Films with (110) faces that contain cadmium: mean nearest-neighbour distance, work function and density of states near the Fermi level

The workflow computed mean nearest-neighbour distance, work function and density of states near the Fermi level for 19 films with (110) faces that contain cadmium. It used PBEsol as the method and VASP 6.6.1 as the program. The results are collected in the following table.

| crystal | crystal structure | film | mean nearest-neighbour distance (Å) | work function (eV) | DOS within 0.2 eV of the Fermi level (states/eV per atom) |
|---|---|---|---|---|---|
| SrCd(110) | CsCl type | 16.9 Å | 3.37 | 2.9 | 0.86 |
| CsCd2(110) | – | 8 Å, Cd at the surface | 3.62 | 3.0 | 0.92 |
| SmCd(110) | CsCl type | 5.4 Å | 3.19 | 3.0 | 5.29 |
| SrCaCd2(110) | – | 11 Å, Ca at the surface | 3.25 | 3.0 | 0.85 |
| CaLaCd2(110) | Heusler | 5.4 Å | 3.19 | 3.3 | 0.72 |
| Y3Zn2CdPt3(110) | – | 8 Å, Zn at the surface | 2.81 | 3.6 | 0.61 |
| Y3Mg2CdPt3(110) | – | 8 Å, Mg at the surface | 2.85 | 3.8 | 0.63 |
| Y3CdHg2Pt3(110) | – | 8 Å, Hg at the surface | 2.83 | 3.9 | 0.63 |
| Li5Cd2(110) | – | 11 Å, Cd at the surface | 2.85 | 3.9 | 0.53 |
| Mg2InCd(110) | – | 9 Å, Cd at the surface | 3.13 | 4.0 | 0.50 |
| MgSc6Al3Cd2(110) | – | 7 Å, Cd at the surface | 2.95 | 4.0 | 1.03 |
| Sc2CdPd2Sb(110) | – | 9 Å, Cd at the surface | 2.66 | 4.0 | 0.54 |
| Sr3CaCd2P3Br3(110) | – | 9 Å, Cd at the surface | 2.93 | 4.0 | 0.35 |
| LiCdPtSn(110) | F-43m | 9.2 Å | 2.75 | 4.1 | 0.32 |
| CdPtPb(110) | half-Heusler | 9.2 Å | 2.76 | 4.3 | 0.47 |
| CdAgSb(110) | half-Heusler | 9.3 Å | 2.80 | 4.4 | 0.30 |
| BeCdOs4Si2(110) | – | 8 Å, Cd at the surface | 2.47 | 4.5 | 0.74 |
| CdO(110) | rock salt | 5.0 Å | 2.30 | 4.9 | 0.31 |
| Cd3Cu2O5(110) | – | 9 Å, Cu at the surface | 2.01 | 5.7 | 0.51 |

The density of states near the Fermi level is highest for SmCd(110) (5.29 states/eV per atom) and lowest for CdAgSb(110) (0.30 states/eV per atom). Crystals with a higher density of states near the Fermi level mostly have a smaller work function. BeCdOs4Si2(110) and Li5Cd2(110) are an example of an exception. Although the density of states near the Fermi level of BeCdOs4Si2(110) is higher, at 0.74 states/eV per atom against 0.53 states/eV per atom, its work function is larger, at 4.5 eV against 3.9 eV.